## Maximum shift of a host atom and defect formation energy of point defects in crystals that contain silver

Below are 16 point defects in crystals that contain silver. Their maximum shift of a host atom and defect formation energy come from calculations with PBE in the unnamed code.

```
crystal     crystal structure                                                            defect  max. shift of a host atom (Å)  defect formation energy (eV)
TiZn3AgP4               P-43m                                Ti-on-P antisite, cell of 36 atoms                          2.234                          -2.5
LiAgO                   P-42m                                      Li vacancy, cell of 23 atoms                          1.193                           3.1
Ag4Br3Cl                Pm-3m                                 Cl interstitial, cell of 33 atoms                          0.962                           0.5
AgP2                   P2_1/c                                 Ag interstitial, cell of 25 atoms                          0.761                           2.3
Cd2AgCCl                 P4mm                                      Cd vacancy, cell of 29 atoms                          0.758                           1.4
AgInTe2                 I-42d                                      Te vacancy, cell of 31 atoms                          0.750                           1.7
SrCdAg4O4                  C2                        Ag vacancy (site 1 of 2), cell of 29 atoms                          0.707                           1.1
CaAg4Bi2                 R-3m                               Ca-on-Bi antisite, cell of 28 atoms                          0.581                           0.2
Zn2InAgSe4                 Cm                        Zn vacancy (site 1 of 2), cell of 31 atoms                          0.376                           2.3
Li2In2Ag                  R3m                        Li vacancy (8-fold site), cell of 34 atoms                          0.363                           0.5
Ag2O3                    Fdd2                                      Ag vacancy, cell of 29 atoms                          0.341                           3.7
CuAgAu3Sn3                 Pm                        Au vacancy (site 2 of 3), cell of 31 atoms                          0.224                           0.5
InAgSe2                 I-42d                                      In vacancy, cell of 31 atoms                          0.222                           3.4
GaInAg9Bi                P3m1  Ag vacancy (next to 8 Ag, 1 Bi, 1 Ga and 2 In), cell of 35 atoms                          0.187                           0.5
Co3Ag3Sn2                R-3m                       Co vacancy (11-fold site), cell of 31 atoms                          0.104                          -0.2
Ti6AgAu                 Fm-3m                               Ag-on-Ti antisite, cell of 32 atoms                          0.010                           0.2
```

The Ti-on-P antisite in TiZn3AgP4 has the largest maximum shift of a host atom in the table, at 2.234 Å. The Ag-on-Ti antisite in Ti6AgAu has the smallest maximum shift of a host atom, at 0.010 Å. In this table, the maximum shift of a host atom and the defect formation energy do not seem to be related. A similar maximum shift of a host atom does not mean a similar defect formation energy. The Au vacancy in CuAgAu3Sn3 and the In vacancy in InAgSe2 have 0.224 Å and 0.222 Å for maximum shift of a host atom. For defect formation energy they have 0.5 eV and 3.4 eV.

The defects are neutral. Their energies are for atoms exchanged with the pure elements.